The table lists the calculated minimum direct gap, ionisation energy and electron affinity of 6 single layers. All values were obtained with RPBE in Quantum ESPRESSO 7.5. Structural relaxation was done in advance, with PBEsol.

| crystal | minimum direct gap (eV) | ionisation energy (eV) | electron affinity (eV) |
|---|---|---|---|
| PbSb2Te4 | 1.05 | 4.907 | 4.09 |
| Sb2Se3 | 0.91 | 5.272 | 4.66 |
| SnSb2Te4 | 0.77 | 4.661 | 4.03 |
| Bi2Se3 | 1.36 | 5.840 | 4.85 |
| In2Se3 | 0.76 | 6.081 | 5.54 |
| GeSb2Te4 | 0.84 | 4.675 | 3.92 |

The minimum direct gap ranges from 0.76 eV for In2Se3 to 1.36 eV for Bi2Se3. No consistent trend connects the minimum direct gap with the ionisation energy here. A similar minimum direct gap does not imply a similar ionisation energy: SnSb2Te4 has 0.77 eV and 4.661 eV, In2Se3 has 0.76 eV and 6.081 eV.